The outward shift of the neighbours, maximum shift of a host atom and defect formation energy of scandium vacancies

For 7 scandium vacancies, the table gives the outward shift of the neighbours, maximum shift of a host atom and defect formation energy. The values come from calculations with PET-OMat-S, carried out in UPET 0.3.1.

```json
[
  {"crystal": "Sc6AlInN8", "crystal structure": "P2/m", "defect": "Sc vacancy (site 1 of 4), cell of 31 atoms", "mean outward shift of neighbours (Å)": 0.13, "max. shift of a host atom (Å)": 0.13, "defect formation energy (eV)": 9.130},
  {"crystal": "ScZr", "crystal structure": "P3m1", "defect": "Sc vacancy (site 2 of 5), cell of 39 atoms", "mean outward shift of neighbours (Å)": -0.01, "max. shift of a host atom (Å)": 0.12, "defect formation energy (eV)": 2.174},
  {"crystal": "ScAsSe", "crystal structure": "I4/mmm", "defect": "Sc vacancy, cell of 29 atoms", "mean outward shift of neighbours (Å)": 0.02, "max. shift of a host atom (Å)": 0.10, "defect formation energy (eV)": 4.799},
  {"crystal": "ScGaO3", "crystal structure": "R3c", "defect": "Sc vacancy, cell of 39 atoms", "mean outward shift of neighbours (Å)": 0.20, "max. shift of a host atom (Å)": 0.36, "defect formation energy (eV)": 12.988},
  {"crystal": "Sc5Si3", "crystal structure": "P6_3/mcm", "defect": "Sc vacancy (8-fold site), cell of 31 atoms", "mean outward shift of neighbours (Å)": -0.01, "max. shift of a host atom (Å)": 0.16, "defect formation energy (eV)": 2.551},
  {"crystal": "Sc5GaN6", "crystal structure": "C2/m", "defect": "Sc vacancy (site 3 of 3), cell of 35 atoms", "mean outward shift of neighbours (Å)": 0.14, "max. shift of a host atom (Å)": 0.22, "defect formation energy (eV)": 8.670},
  {"crystal": "ScAl2GaO6", "crystal structure": "R3", "defect": "Sc vacancy, cell of 39 atoms", "mean outward shift of neighbours (Å)": 0.16, "max. shift of a host atom (Å)": 0.23, "defect formation energy (eV)": 12.270}
]
```

On the whole, the crystals with the larger outward shift of the neighbours are also those with the higher defect formation energy. Compare the Sc vacancy in Sc5GaN6 with the Sc vacancy in Sc6AlInN8. The outward shift of the neighbours is 0.14 Å for the Sc vacancy in Sc5GaN6 and 0.13 Å for the Sc vacancy in Sc6AlInN8. The defect formation energy, however, is 8.670 eV for the Sc vacancy in Sc5GaN6 and 9.130 eV for the Sc vacancy in Sc6AlInN8, so it is lower for the Sc vacancy in Sc5GaN6. Averaged over the 3 crystals that contain gallium, the defect formation energy is 11.309 eV. For the remaining crystals the mean is 4.663 eV. The defect formation energy is highest for the Sc vacancy in ScGaO3 (12.988 eV). It is lowest for the Sc vacancy in ScZr (2.174 eV). The defects are neutral. Their energies refer to atoms exchanged with the pure elements.